# Crystals of three elements compared by band gaps

We take 11 crystals of three elements and compare their band gaps, calculated with B3PW91 using VASP 6.6.1. Structure relaxation was done first, with r2SCAN, and the values here build on those structures. The formula alone gives the mean atomic mass. It does not depend on the calculations.

| crystal | band gap (eV) | mean atomic mass (u) |
|---|---|---|
| Sr2PbO4 (I4/mmm) | 2.854 | 63.8 |
| Cs4TeS (R-3m) | 3.064 | 115.2 |
| Mg7CdSi4 (P-43m) | 0.404 | 32.9 |
| TiSi2C3 (P3m1) | 2.373 | 23.3 |
| LaTaSe4 (Cmc2_1) | 0.968 | 106.0 |
| Sr2SiO4 (I4/mmm) | 6.096 | 38.2 |
| Ca2SeS (P4/mmm) | 3.592 | 47.8 |
| Cd6SeS5 (P3m1) | 2.060 | 76.1 |
| Sr2SeS (P4/mmm) | 3.659 | 71.6 |
| Ba2SeS (P4/mmm) | 3.373 | 96.4 |
| HgCdSe2 (Cm) | 0.907 | 117.7 |

The band gap spans from Mg7CdSi4, at 0.404 eV, to Sr2SiO4, at 6.096 eV. Sorting by band gap does not put the mean atomic mass in any recognisable order.

The mean band gap is 1.124 eV for the 3 crystals that contain cadmium and 3.247 eV for all the others. Ca2SeS 3.592 eV, Sr2SeS 3.659 eV, Ba2SeS 3.373 eV: going down the group, the band gap does not move in one direction.